Crystals that contain neodymium: net spin moment per atom and density of states near the Fermi level

Below are calculated net spin moment per atom and density of states near the Fermi level for 7 crystals that contain neodymium. The values come from PBEsol calculations run in FLEUR. The structures used here come from an earlier relaxation with PBE.

```
crystal    structure  net moment per atom (μB)  DOS within 0.2 eV of the Fermi level (states/eV per atom)
LaNd            R-3m                       2.0                                                      7.862
NdS        rock salt                       1.8                                                      7.186
Nd2SeO2        P-3m1                       1.2                                                      4.937
LiNdHg2      Heusler                       1.0                                                      2.263
NdNi2Ge2      I4/mmm                       0.7                                                      3.628
NdPd2As2      I4/mmm                       0.7                                                      3.490
NdAuIrSi3      P-6m2                       0.6                                                      2.707
```

In the table, NdAuIrSi3 has the smallest net spin moment per atom, 0.6 μB, and LaNd the largest, 2.0 μB. The net spin moment per atom follows the density of states near the Fermi level in most cases: a higher density of states near the Fermi level, a larger net spin moment per atom. Compare NdNi2Ge2 and LiNdHg2: density of states near the Fermi level 3.628 states/eV per atom and 2.263 states/eV per atom, net spin moment per atom 0.7 μB and 1.0 μB. Despite the higher density of states near the Fermi level, NdNi2Ge2 has the smaller net spin moment per atom.